**Table of films that contain carbon with their electron affinity and minimum direct gap**

Here we compare 7 films that contain carbon by their electron affinity and minimum direct gap. All values come from calculations with PBE in VASP.

| crystal | crystal structure | film | electron affinity (eV) | minimum direct gap (eV) |
|---|---|---|---|---|
| PbCO3(010) | Pnma | 5.2 Å | 2.829 | 3.8 |
| CaBe2CS(11-20) | P3m1 | 6.9 Å | 1.538 | 2.0 |
| Cs2PdC2(11-20) | P-3m1 | 11.5 Å | 1.166 | 1.5 |
| HfC(0001) | P6_3/mmc | 7.0 Å | 3.213 | 0.9 |
| Si3GeC2(100) | Imm2 | 6.5 Å | 4.707 | 0.6 |
| Si2GeSnC2(010) | Cm | 7.0 Å | 4.460 | 0.5 |
| GeSn2C(11-20) | R3m | 7.9 Å | 4.020 | 0.4 |

The electron affinity ranges from 1.166 eV for Cs2PdC2(11-20) to 4.707 eV for Si3GeC2(100). In most cases, a crystal with a larger minimum direct gap shows a smaller electron affinity.

The tendency does not hold for PbCO3(010) and Cs2PdC2(11-20). Although PbCO3(010) has a larger minimum direct gap (3.8 eV against 1.5 eV), its electron affinity is larger than that of Cs2PdC2(11-20) (2.829 eV against 1.166 eV). Splitting the table, we find a mean electron affinity of 4.396 eV for the 3 crystals that contain germanium and of 2.187 eV for all others.